# Crystals of four elements, mean nearest-neighbour distances

This entry lists 10 crystals of four elements together with their mean nearest-neighbour distances, which I obtained from PBE calculations in VASP. The mean atomic mass is determined by the formula and is not a computed result.

<table>
<tr><th>crystal</th><th>structure</th><th>mean nearest-neighbour distance (Å)</th><th>mean atomic mass (u)</th></tr>
<tr><td>NbPbAsO6</td><td>P312</td><td>1.970</td><td>52</td></tr>
<tr><td>AlB3As2N2</td><td>Imm2</td><td>1.774</td><td>30</td></tr>
<tr><td>CaLaGaO4</td><td>I4mm</td><td>2.094</td><td>45</td></tr>
<tr><td>MgTi2CoO6</td><td>R3</td><td>1.916</td><td>27</td></tr>
<tr><td>Zr4AlInC2</td><td>P-6m2</td><td>2.506</td><td>66</td></tr>
<tr><td>Ta4FeTe4Se4</td><td>F-43m</td><td>2.560</td><td>124</td></tr>
<tr><td>MgPbTeSe</td><td>R3m</td><td>2.952</td><td>110</td></tr>
<tr><td>Ta2MoSiN2</td><td>Amm2</td><td>2.133</td><td>86</td></tr>
<tr><td>CdHgTeSe</td><td>Pmm2</td><td>2.756</td><td>130</td></tr>
<tr><td>Zn6Te3SeS2</td><td>P31m</td><td>2.463</td><td>77</td></tr>
</table>

The mean nearest-neighbour distance ranges from 1.774 Å for AlB3As2N2 to 2.952 Å for MgPbTeSe. As a rule, a larger mean nearest-neighbour distance goes with a higher mean atomic mass in this table. Zr4AlInC2 does not fit this: its mean nearest-neighbour distance is larger than that of Ta2MoSiN2 (2.506 Å against 2.133 Å), yet its mean atomic mass is lower (66 u against 86 u).